### Effective hole mass and effective electron mass of single layers

Here you will find 11 single layers, each with its effective hole mass and effective electron mass as calculated in CP2K at the PBE level.

| crystal | hole mass (mₑ) | electron mass (mₑ) |
|---|---|---|
| Cd5SnO6 | 3.839 | 0.649 |
| GeSe | 1.736 | 0.326 |
| Bi3AsSe6 | 1.314 | 0.123 |
| InBi2SbS6 | 0.924 | 0.257 |
| BiSbS3 | 0.691 | 0.173 |
| CdSnSe2 | 0.687 | 0.334 |
| TeO2 | 0.569 | 0.506 |
| WSe2 | 0.430 | 0.335 |
| ScBCO | 0.426 | 1.035 |
| Sn2SeS | 0.277 | 0.170 |
| Zr3Se5S | 0.193 | 0.385 |

In this table, the effective electron mass and the effective hole mass show no clear relation. The largest effective hole mass belongs to Cd5SnO6, and the smallest to Zr3Se5S.